This entry collects the formation energy and effective electron mass of 9 crystals that contain indium. The values are results of r2SCAN calculations performed with the unnamed code. The values of mean atomic mass are taken from the formula of each crystal and were not calculated.

| crystal | structure | mean atomic mass (u) | formation energy (eV/atom) | electron mass (mₑ) |
|---|---|---|---|---|
| LuInSi2O7 | C2 | 41.63 | -2.995 | 0.46 |
| Sc3In2N5 | Immm | 43.45 | -1.257 | 0.34 |
| Na2GaInS4 | I-4 | 44.85 | -1.118 | 0.31 |
| ScInN2 | Imma | 46.95 | -1.017 | 0.16 |
| Al3Ga2InAs2P4 | Cm | 50.75 | -0.562 | 0.22 |
| MnIn2F4 | I4/mmm | 51.51 | -2.187 | 0.42 |
| Ga3In2As2N3 | C2 | 63.07 | -0.259 | 0.04 |
| In2TeS4 | I4/m | 69.35 | -0.522 | 0.32 |
| Cs2InAgBr3Cl3 | Cmcm | 83.46 | -1.563 | 0.29 |

The values of effective electron mass lie between 0.04 mₑ, found for Ga3In2As2N3, and 0.46 mₑ, found for LuInSi2O7. As a rule, the formation energy and the effective electron mass move in opposite directions in this table, although individual crystals may depart from this.

Compare In2TeS4 and ScInN2: the formation energy is higher for In2TeS4 (-0.522 eV/atom against -1.017 eV/atom), whereas the effective electron mass of In2TeS4 is larger (0.32 mₑ against 0.16 mₑ). This does not follow the tendency. A mean effective electron mass of 0.18 mₑ is found for the 3 crystals that contain nitrogen, and one of 0.34 mₑ for all other crystals in the table.